This table brings together 6 crystals that contain titanium and reports their formation energy, density and net spin moment per atom, which we compute with PBE in CP2K. Unlike the other columns, the mean atomic mass needs no calculation, since the formula fixes it.

```
crystal	structure	formation energy (eV/atom)	density (g/cm³)	net moment per atom (μB)	mean atomic mass (u)
TiCrCN	Pmmm	-0.7987	5.5	0.0	31.5
ZrTi2NbO8	P-1	-2.9601	4.8	0.0	34.0
CaTi4O8	R-3m	-2.9691	3.4	0.1	27.7
TiGaO3	R3c	-2.2258	5.2	0.2	33.1
TiTaCoRu	P4mm	-0.4181	11.0	0.4	97.2
TiFeO3	R32	-2.2177	4.8	0.8	30.3
```

Of all entries, TiTaCoRu shows the highest formation energy (-0.4181 eV/atom), while CaTi4O8 shows the lowest (-2.9691 eV/atom). Crystals with a higher density tend to have a higher formation energy as well. One exception involves TiGaO3 and TiFeO3. Although TiGaO3 has the higher density, with 5.2 g/cm³ against 4.8 g/cm³, its formation energy of -2.2258 eV/atom is lower than that of TiFeO3, -2.2177 eV/atom.

The densities from PBE usually come out slightly too low, because the volumes it gives are slightly larger than measured.